Status of the elastic constant C33, transverse speed of sound, mean nearest-neighbour distance and Poisson's ratio calculations for crystals of space group P-6m2 that contain carbon

So far I have finished 12 crystals of space group P-6m2 that contain carbon. The table shows their elastic constant C33, transverse speed of sound, mean nearest-neighbour distance and Poisson's ratio, all calculated with PET-MAD-S 1.6 in UPET 0.3.1.

```
crystal	C33 (GPa)	transverse speed of sound (km/s)	mean nearest-neighbour distance (Å)	Poisson's ratio
Cr2CO	649	5.1	2.019	0.25
TiW2CN2	658	4.0	2.161	0.21
AlW6SiC4	418	2.9	2.225	0.31
NbVRuC	418	2.9	2.234	0.36
AlRuWC	487	3.1	2.241	0.31
HfNbC2	324	3.5	2.268	0.26
ZrHfCN	487	3.8	2.272	0.23
W2SiC	444	3.3	2.300	0.28
TiNbAlC	261	4.8	2.314	0.19
Ti4AlSbC2	285	4.2	2.321	0.22
Hf6AlSiC4	255	3.2	2.364	0.21
Zr6AlSiC4	238	4.2	2.405	0.23
```

As far as I can see, the Poisson's ratio tends to run against the transverse speed of sound: where the transverse speed of sound is higher, the Poisson's ratio is usually lower. The trend fails for Cr2CO and Hf6AlSiC4. Cr2CO leads in transverse speed of sound, 5.1 km/s to 3.2 km/s, and yet its Poisson's ratio of 0.25 is higher than the 0.21 of Hf6AlSiC4.